For 9 crystals that contain platinum, the density and mean nearest-neighbour distance were calculated at the EAM level using LAMMPS 22 Jul 2025. The results are collected in the following table. The mean atomic mass is not a result of the calculations. It follows directly from the chemical formula.

| crystal | structure | density (g/cm³) | mean nearest-neighbour distance (Å) | mean atomic mass (u) |
|---|---|---|---|---|
| Al7Pt | Pmmm | 5.0 | 2.79 | 48.0 |
| AuPt2 | C2/c | 20.9 | 2.79 | 195.7 |
| NiPt2 | fluorite | 16.9 | 2.43 | 149.6 |
| Fe4Ni3Pt | C2/m | 10.8 | 2.50 | 74.3 |
| TaPt2Mo | Pmm2 | 17.0 | 2.71 | 166.8 |
| AlPtW6 | Pm-3 | 16.5 | 2.63 | 165.6 |
| CuPt2 | I4/mcm | 18.3 | 2.47 | 151.2 |
| Fe2NiPt | P4/mmm | 12.9 | 2.53 | 91.4 |
| FeCoNi4Pt2 | Pmmm | 13.3 | 2.53 | 92.5 |

Within this set, the mean nearest-neighbour distance does not follow the mean atomic mass in any clear way.